This table holds 12 point defects in crystals that contain gallium. Each row gives the maximum gap near the Fermi level and maximum atomic spin moment, calculated with HSE06@PBE in GPAW 26.7.0. r2SCAN provides the relaxed structures. The calculations here start from them.

| crystal | crystal structure | defect | max. gap near the Fermi level (eV) | max. spin moment of an atom (μB) |
|---|---|---|---|---|
| Al2Ga2GeO8 | C2/m | N-doped, cell of 26 atoms | 3.312 | 0.30 |
| Ga3InO6 | Cm | N-doped, cell of 30 atoms | 3.301 | 0.31 |
| Al2Ga2SiO8 | Cm | 6.25% N | 3.094 | 0.28 |
| Al2GaN3 | Cm | Al vacancy (site 4 of 4), cell of 35 atoms | 2.316 | 0.25 |
| LiGaS2 | Pna2_1 | Li-on-S antisite (site 1 of 2), cell of 32 atoms | 1.596 | 0.15 |
| ZnGa2S4 | I-4 | Sb-doped, cell of 35 atoms | 1.392 | 0.22 |
| GaN | zinc blende | Ga vacancy, cell of 31 atoms | 1.336 | 0.23 |
| GaTeCl | – | Sn-doped, sheet, cell of 36 atoms | 1.258 | 0.14 |
| Al3Ga2InN6 | Cm | Al vacancy (site 3 of 3), cell of 35 atoms | 1.219 | 0.25 |
| AlGaS3 | Cm | Al vacancy (4-fold site), cell of 29 atoms | 1.056 | 0.29 |
| Ga3AsN2 | Cmc2_1 | Ga vacancy (3-fold site), cell of 35 atoms | 0.760 | 0.14 |
| AlGaTe2 | – | 20% Pb, sheet | 0.713 | 0.08 |

The maximum atomic spin moment and the maximum gap near the Fermi level tend to rise together. A larger maximum atomic spin moment usually goes with a larger maximum gap near the Fermi level. An exception is the Al vacancy in AlGaS3 against the Li-on-S antisite in LiGaS2. Its maximum atomic spin moment is larger (0.29 μB against 0.15 μB), yet its maximum gap near the Fermi level is smaller (1.056 eV against 1.596 eV). The maximum gap near the Fermi level of N-doped Al2Ga2GeO8 is 3.312 eV. This is the largest value here. The smallest value belongs to AlGaTe2 with 20% Pb, at 0.713 eV.